Using Quantum ESPRESSO 7.5, the maximum atomic spin moments were calculated at the r2SCAN level for 6 crystals of space group P-6m2, and the values are summarised in the following table. The structures were not relaxed in this step but had already been optimised with PBEsol. The mean atomic mass is not a calculated quantity but follows directly from the chemical formula.

| crystal | max. spin moment of an atom (μB) | mean atomic mass (u) |
|---|---|---|
| Fe2Pd | 3.2 | 72.70 |
| Fe3N | 2.8 | 45.39 |
| Co2Pd | 2.2 | 74.76 |
| CoW6Mo | 1.6 | 157.24 |
| Ni2Pd | 0.9 | 74.60 |
| NiCu | 0.8 | 61.12 |

For the crystals in the table, the maximum atomic spin moment and the mean atomic mass appear to be unrelated. At 3.2 μB, the maximum atomic spin moment of Fe2Pd is the largest in the set. The smallest value, 0.8 μB, belongs to NiCu.